### Table of band gaps for crystals that contain copper

The table lists the band gaps of 10 crystals that contain copper, calculated with LDA+U in VASP. Before the calculations, each structure was relaxed using r2SCAN. Unlike the other columns, the mean atomic mass is fixed by the formula alone.

| crystal | structure | band gap (eV) | mean atomic mass (u) |
|---|---|---|---|
| Al4Cu4Se7S | Imm2 | 1.2 | 59.19 |
| TaCuN2 | R-3m | 0.7 | 68.13 |
| Cu2SnS3 | Imm2 | 0.0 | 57.00 |
| CdCu2SnSe4 | I-42m | 0.0 | 84.26 |
| InCuSeS | P-4 | 0.3 | 72.35 |
| ZnCu2SiS4 | Pmn2_1 | 1.7 | 43.60 |
| Ba2LaCu3O7 | Pmmm | 0.0 | 55.09 |
| Sc4Cu4Se7S | Imm2 | 1.5 | 63.68 |
| CuInS2 | I-42d | 0.6 | 60.62 |
| Lu4Cu4Se7S | Imm2 | 1.7 | 96.18 |

No clear trend links the mean atomic mass to the band gap across these crystals. For the 7 entries that contain sulfur, the mean band gap comes to 1.0 eV. The other entries average 0.2 eV.